# Overview of the calculated formation energy and mean nearest-neighbour distance of crystals that contain selenium

The table collects the calculated formation energy and mean nearest-neighbour distance of 9 crystals that contain selenium, obtained with rev-vdW-DF2 as implemented in VASP.

| crystal | formation energy (eV/atom) | mean nearest-neighbour distance (Å) |
|---|---|---|
| ZrTi3Te3Se5 (P3m1) | −1.0346 | 2.663 |
| Zr2Te3Se (P3m1) | −0.8894 | 2.850 |
| ScMnSe3 (C2/m) | −0.8150 | 2.497 |
| Ti2Sn3Se5S5 (Cm) | −0.7434 | 2.541 |
| Mo4Te6SeS (P3m1) | −0.3711 | 2.652 |
| GaIn7Te4Se4 (Pm) | −0.3661 | 2.710 |
| Sn4Te4SeS3 (P3m1) | −0.2168 | 2.787 |
| GeSb2Se4 (R-3m) | −0.0622 | 2.793 |
| HgSe4S (Pmn2_1) | 0.1603 | 2.391 |

Within this set, the mean nearest-neighbour distance cannot be inferred from the formation energy, as no clear trend connects the two. Values of the mean nearest-neighbour distance range from 2.391 Å for HgSe4S to 2.850 Å for Zr2Te3Se.

Whether all of these crystals can be made is not shown by calculations of this kind, and several exist only on paper.